### Crystals that contain potassium: density, volume per atom and band gap

Below are density, volume per atom and band gap for 9 crystals that contain potassium, as obtained from calculations with PW91 in VASP. Volumes from PW91 usually come out slightly larger than measured ones, which makes the densities slightly too low.

| crystal | density (g/cm³) | volume per atom (Å³) | band gap (eV) |
|---|---|---|---|
| KScHf2O6 (Amm2) | 6.4 | 13.992 | 3.4 |
| K2ZnS2O6 (R-3m) | 3.2 | 14.274 | 3.8 |
| K2NbSbO6 (P4/mmm) | 5.0 | 12.992 | 0.3 |
| KTiO3 (P4mm) | 2.9 | 15.482 | 0.0 |
| KLiO (half-Heusler) | 2.1 | 16.700 | 2.4 |
| KAlGe (P4/nmm) | 2.9 | 26.270 | 0.0 |
| K2PdO2 (Immm) | 4.0 | 17.801 | 1.3 |
| K2YAuCl6 (Fm-3m) | 3.1 | 30.647 | 2.1 |
| KTl2Bi (Heusler) | 8.0 | 33.983 | 0.0 |

KTl2Bi has the highest density, at 8.0 g/cm³. KLiO has the lowest, at 2.1 g/cm³. No clear relation between density and volume per atom is seen in this table. The relation used throughout: density = mean atomic mass / volume per atom, times 1.6605 to convert from u/Å³ to g/cm³.